# Table of ionisation energy, minimum direct gap and electron affinity for films with (11-20) faces

This table holds calculated ionisation energy, minimum direct gap and electron affinity for 17 films with (11-20) faces. I ran the calculations in SIESTA at the PBEsol level. I had relaxed the crystal structures with PBE before these calculations.

```
crystal             crystal structure    film  ionisation energy (eV)  minimum direct gap (eV)  electron affinity (eV)
CsKPtBr3Cl3(11-20)                R3m  15.0 Å                   6.512                     1.50                    5.02
Cs2PtI3Cl3(11-20)                 R3m  16.1 Å                   5.735                     1.07                    4.67
Ga3AlAs4(11-20)                  P3m1   6.1 Å                   5.307                     0.93                    4.40
ZnAlInO4(11-20)                   R3m   8.2 Å                   6.029                     1.67                    4.38
CdS(11-20)                   wurtzite   8.4 Å                   6.175                     1.97                    4.21
Ge2SnTe2Se(11-20)                P3m1   4.2 Å                   4.816                     1.00                    3.95
GaAlP2(11-20)                    P3m1   7.8 Å                   5.617                     1.86                    3.89
AlGa2Sb3(11-20)                  P3m1   4.4 Å                   4.855                     1.37                    3.68
GaInP2(11-20)                     R3m   4.1 Å                   5.512                     2.05                    3.59
LiBC(11-20)                  P6_3/mmc   4.1 Å                   3.744                     0.49                    3.53
MgZnO2(11-20)                    P3m1   6.6 Å                   5.528                     2.21                    3.35
Mg2SeS(11-20)                    P3m1   8.3 Å                   6.189                     3.05                    3.15
YAl2InN4(11-20)                  P3m1   6.8 Å                   4.396                     1.56                    2.91
ZrSiC2(11-20)                     R3m   6.6 Å                   3.320                     0.82                    2.64
YAlO3(11-20)                     R-3c   8.0 Å                   6.350                     3.88                    2.47
MgZrN2(11-20)                    R-3m   9.7 Å                   3.657                     1.57                    2.35
CsMgCl3(11-20)               P6_3/mmc   7.4 Å                   6.524                     5.23                    1.30
```

Of the crystals listed, CsMgCl3(11-20) has the largest minimum direct gap (5.23 eV) and LiBC(11-20) the smallest minimum direct gap (0.49 eV). In most pairs of crystals, the one with the larger minimum direct gap also has the higher ionisation energy.

I note MgZnO2(11-20) and CsKPtBr3Cl3(11-20) as one departure from the rule. The minimum direct gap of MgZnO2(11-20) (2.21 eV) is larger than that of CsKPtBr3Cl3(11-20) (1.50 eV), and still its ionisation energy, 5.528 eV, is lower than 6.512 eV. Separating out the 4 crystals that contain magnesium gives a mean minimum direct gap of 3.02 eV for them and 1.55 eV for the rest.